Each of the 9 crystals of three elements in the table has been treated with HSE06 in VASP, and the onset of strong absorption, refractive index at 589 nm, extinction coefficient at 193 nm and refractive index at 193 nm given there are the results of these calculations.

```
crystal                    onset of absorption above 10 per μm (eV)  refractive index at 589 nm  extinction coefficient at 193 nm  refractive index at 193 nm
KCdF3 (cubic perovskite)                                        7.1                       1.406                              0.00                       1.559
MgSiO3 (Cmcm)                                                   8.4                       1.709                              0.00                       1.845
Ca4H3F5 (P-43m)                                                 6.8                       1.559                              0.00                       1.949
Si5SnN8 (Pm)                                                    5.9                       1.990                              0.25                       2.426
Mg5HgO6 (P-6m2)                                                 5.7                       1.702                              0.28                       1.837
Ba3PbO4 (Amm2)                                                  3.7                       2.151                              0.76                       2.012
LaInO3 (cubic perovskite)                                       5.3                       2.076                              1.33                       2.580
CdGeP2 (I-42d)                                                  2.6                       3.513                              2.54                       2.020
ZnSnP2 (I-42d)                                                  2.7                       3.362                              2.76                       1.968
```

Where the onset of strong absorption is higher, the extinction coefficient at 193 nm is usually lower. A comparison of LaInO3 with Ba3PbO4 runs the other way. With 5.3 eV against 3.7 eV, the onset of strong absorption of LaInO3 is higher, while its extinction coefficient at 193 nm, 1.33 against 0.76, is higher.